Table of gap between filled and empty levels, defect formation energy and outward shift of the neighbours for oxygen vacancies

Listed here are 10 oxygen vacancies with their gap between filled and empty levels, defect formation energy and outward shift of the neighbours. The values come from calculations with r2SCAN, run in the unnamed plane-wave code.

```json
[
  {"crystal": "Si2GeO6", "crystal structure": "C2", "defect": "O vacancy (site 3 of 3), cell of 53 atoms", "gap between filled and empty levels (eV)": 5.06, "defect formation energy (eV)": 5.6, "mean outward shift of neighbours (Å)": -0.30},
  {"crystal": "Si6GeSnO16", "crystal structure": "C2", "defect": "O vacancy (site 3 of 8), cell of 23 atoms", "gap between filled and empty levels (eV)": 4.40, "defect formation energy (eV)": 4.1, "mean outward shift of neighbours (Å)": -0.28},
  {"crystal": "MgSiO3", "crystal structure": "R-3", "defect": "O vacancy, cell of 39 atoms", "gap between filled and empty levels (eV)": 4.39, "defect formation energy (eV)": 7.0, "mean outward shift of neighbours (Å)": -0.06},
  {"crystal": "BaAl2B2O7", "crystal structure": "R32", "defect": "O vacancy (2-fold site), cell of 47 atoms", "gap between filled and empty levels (eV)": 3.85, "defect formation energy (eV)": 5.9, "mean outward shift of neighbours (Å)": -0.32},
  {"crystal": "Si3GeO8", "crystal structure": "Cmmm", "defect": "O vacancy (site 2 of 3), cell of 23 atoms", "gap between filled and empty levels (eV)": 3.65, "defect formation energy (eV)": 5.7, "mean outward shift of neighbours (Å)": -0.06},
  {"crystal": "PdN2O6", "crystal structure": "–", "defect": "O vacancy (site 1 of 3), sheet, cell of 35 atoms", "gap between filled and empty levels (eV)": 1.99, "defect formation energy (eV)": 0.8, "mean outward shift of neighbours (Å)": 0.02},
  {"crystal": "SnO2", "crystal structure": "Pbcn", "defect": "O vacancy, cell of 47 atoms", "gap between filled and empty levels (eV)": 1.59, "defect formation energy (eV)": 4.4, "mean outward shift of neighbours (Å)": -0.07},
  {"crystal": "ZrO2", "crystal structure": "Pca2_1", "defect": "O vacancy (4-fold site), cell of 23 atoms", "gap between filled and empty levels (eV)": 1.35, "defect formation energy (eV)": 0.7, "mean outward shift of neighbours (Å)": 0.00},
  {"crystal": "ZnHgO2", "crystal structure": "P3m1", "defect": "O vacancy (1-fold site), cell of 35 atoms", "gap between filled and empty levels (eV)": 0.65, "defect formation energy (eV)": 0.3, "mean outward shift of neighbours (Å)": 0.29},
  {"crystal": "MgCuO3", "crystal structure": "R-3", "defect": "O vacancy, cell of 39 atoms", "gap between filled and empty levels (eV)": 0.00, "defect formation energy (eV)": 0.3, "mean outward shift of neighbours (Å)": 0.08}
]
```

The outward shift of the neighbours ranges from -0.32 Å for the O vacancy in BaAl2B2O7 to 0.29 Å for the O vacancy in ZnHgO2. Crystals with a larger gap between filled and empty levels tend to have a smaller outward shift of the neighbours. The O vacancy in Si6GeSnO16 runs against this tendency: its gap between filled and empty levels of 4.40 eV is larger than that of the O vacancy in BaAl2B2O7 (3.85 eV), yet its outward shift of the neighbours, -0.28 Å, is larger than the -0.32 Å of the O vacancy in BaAl2B2O7. The 3 crystals that contain germanium have a mean outward shift of the neighbours of -0.21 Å. The others average -0.01 Å.